### Computed formation energy, elastic constant C13 and bulk modulus for a set of crystals of space group P-62m

This table reports calculated formation energy, elastic constant C13 and bulk modulus for 16 crystals of space group P-62m. All values come from MACE-MPA-0 calculations performed in MACE.

```
crystal,formation energy (eV/atom),C13 (GPa),bulk modulus (GPa)
TaW2N3,-0.506,290.82,462.37
TaNb5N6,-1.087,248.18,406.49
HfMnB,-0.606,151.51,228.94
Ta6As5P,-0.552,154.62,218.53
CoMoGe,-0.143,188.19,216.95
HfRuB,-0.743,149.01,216.01
Pt6SiGe2,-0.452,174.75,201.25
NiPtSi,-0.556,182.63,198.97
HfRhSi,-1.047,157.28,191.20
Ni6SiGe2,-0.400,155.44,180.19
ZrTi5O6,-2.511,130.72,174.83
Pd6SiGe2,-0.614,140.06,159.99
GaFe6Ge2,-0.054,129.32,153.46
Ti3Ni3Si2Ge,-0.743,131.76,149.42
Zr6InCoSb,-0.426,85.70,106.90
Sc3CuSe2S3,-1.188,31.26,43.20
```

Crystals with a higher bulk modulus tend to have a higher elastic constant C13 as well, although the trend is not without exceptions. One departure from the trend concerns HfMnB and NiPtSi. With 228.94 GPa against 198.97 GPa, HfMnB has the higher bulk modulus, but its elastic constant C13 (151.51 GPa) is lower than that of NiPtSi (182.63 GPa). Ta6As5P and Pt6SiGe2 likewise do not follow the tendency. Ta6As5P shows the higher bulk modulus, 218.53 GPa compared with 201.25 GPa for Pt6SiGe2, but its elastic constant C13, 154.62 GPa, is lower than the 174.75 GPa of Pt6SiGe2. Among the crystals in the table, TaW2N3 has the highest bulk modulus, at 462.37 GPa, and Sc3CuSe2S3 has the lowest bulk modulus, at 43.20 GPa. The 3 crystals that contain tantalum have a mean bulk modulus of 362.46 GPa, compared with 170.87 GPa for the remaining ones.